# Crystals of two elements, with minimum direct gaps

We calculated the minimum direct gaps of 12 crystals of two elements with mTASK, using VASP. The table collects the results. All structures were first relaxed with r2SCAN+D3(BJ). The calculations here then started from them. Mean atomic mass is given for reference. It is determined by the formula, not computed.

```
crystal           minimum direct gap (eV)  mean atomic mass (u)
NiO2 (P6_3mc)                        1.87                  30.2
GaSe (P6_3/mmc)                      2.41                  74.3
SnS2 (CdI2 type)                     2.90                  60.9
SnO (Pmn2_1)                         3.20                  67.4
BTe (R-3m)                           3.21                  69.2
BTe (P-3m1)                          3.35                  69.2
BSe (R-3m)                           3.92                  44.9
BS (R-3m)                            4.08                  21.4
BS (P-3m1)                           4.14                  21.4
CS2 (Pnma)                           4.16                  25.4
GeF4 (C2/c)                          8.82                  29.7
CO2 (Pnma)                           9.98                  14.7
```

The minimum direct gap ranges from 1.87 eV for NiO2 up to 9.98 eV for CO2. Crystals with a larger minimum direct gap mostly have a lower mean atomic mass. Compare BTe (P-3m1) and NiO2. The minimum direct gap of BTe (P-3m1) is larger, 3.35 eV against 1.87 eV, but its mean atomic mass is higher: 69.2 u against 30.2 u. Swapping one element for the next one down its group lowers the minimum direct gap each time: BS (R-3m) 4.08 eV, BSe 3.92 eV, BTe (R-3m) 3.21 eV.